# Single layers, minimum direct gap, ionisation energy and electron affinity from calculation

This table gives minimum direct gap, ionisation energy and electron affinity for 16 single layers, all values calculated with PBEsol in Quantum ESPRESSO. The crystal structures were relaxed beforehand with PBE.

```
crystal   minimum direct gap (eV)  ionisation energy (eV)  electron affinity (eV)
BrO3                          0.9                   8.116                   7.195
SnPbCl4                       2.8                   6.848                   4.446
SnPbBr4                       2.6                   6.569                   4.419
PtSnS4                        1.7                   6.133                   4.941
SnPbI4                        2.5                   6.115                   4.074
GeSn2Se6                      0.8                   5.933                   5.487
NbReWS6                       1.4                   5.786                   4.481
CuInS2                        1.1                   5.697                   4.627
WMoSe2S2                      1.6                   5.518                   3.945
MoSe2                         1.4                   5.382                   3.929
TaIBrO                        0.9                   5.074                   4.198
WMoTe4                        1.1                   4.872                   3.797
Ge2SeS                        1.4                   4.734                   3.489
ReMoS4                        0.6                   4.734                   4.406
GeTe                          0.9                   4.305                   3.481
CdPbO2                        2.7                   3.960                   2.425
```

Among these crystals the electron affinity is largest for BrO3 (7.195 eV) and smallest for CdPbO2 (2.425 eV). A larger electron affinity tends to go with a higher ionisation energy.

GeSn2Se6 departs from this: its electron affinity is larger than that of SnPbCl4 (5.487 eV against 4.446 eV), yet its ionisation energy is lower (5.933 eV against 6.848 eV). A second deviation occurs between ReMoS4 and MoSe2, where the larger electron affinity belongs to ReMoS4 (4.406 eV against 3.929 eV) but the ionisation energy of ReMoS4, 4.734 eV, is lower than that of MoSe2, 5.382 eV. The electron affinity of SnPbBr4 (4.419 eV) is close to that of ReMoS4 (4.406 eV), while the ionisation energy is 6.569 eV and 4.734 eV respectively. The electron affinity averages 5.271 eV among the 3 crystals that contain bromine and 4.118 eV among the rest.